Crystals that contain gallium: Grüneisen parameter and minimum direct gap

This section collects Grüneisen parameter and minimum direct gap for 19 crystals that contain gallium. The values are results of r2SCAN calculations carried out with VASP 6.6.1.

| crystal | structure | Grüneisen parameter at 300 K | minimum direct gap (eV) |
|---|---|---|---|
| GaBN2 | P-4m2 | 1.082 | 3.942 |
| GaAs | zinc blende | 0.811 | 0.935 |
| NbGaO4 | P2/c | 1.127 | 3.698 |
| AlGaO3 | R3c | 1.350 | 4.834 |
| GaAl3N4 | Cm | 0.758 | 4.130 |
| GaSb | wurtzite | 0.771 | 0.388 |
| GaN | rock salt | 2.459 | 3.340 |
| GaP | P4_2/mnm | 0.655 | 1.650 |
| GaSb | zinc blende | 0.805 | 0.385 |
| GaSb | R-3m | 0.875 | 0.309 |
| GaN | zinc blende | 0.836 | 2.119 |
| VGaO4 | Cmcm | 0.766 | 3.565 |
| GaN | P4_2/mnm | 0.764 | 2.310 |
| Ga2Ru | Fddd | 1.954 | 1.126 |
| GaP | zinc blende | 0.735 | 2.337 |
| Ga3AlN4 | Cm | 0.777 | 2.897 |
| Ga3AsP2 | Imm2 | 0.773 | 1.824 |
| GaInCu2Se4 | I-4 | 1.008 | 0.319 |
| GaP | wurtzite | 0.731 | 1.743 |

At the upper end of the Grüneisen parameter column stands GaN (rock salt) with 2.459. At the lower end stands GaP (P4_2/mnm) with 0.655. The Grüneisen parameter does not follow the minimum direct gap in any evident way for this set of crystals. Along the series GaN (zinc blende) 0.836, GaP (zinc blende) 0.735, GaAs 0.811, GaSb (zinc blende) 0.805, the steps down the group do not all shift the Grüneisen parameter the same way.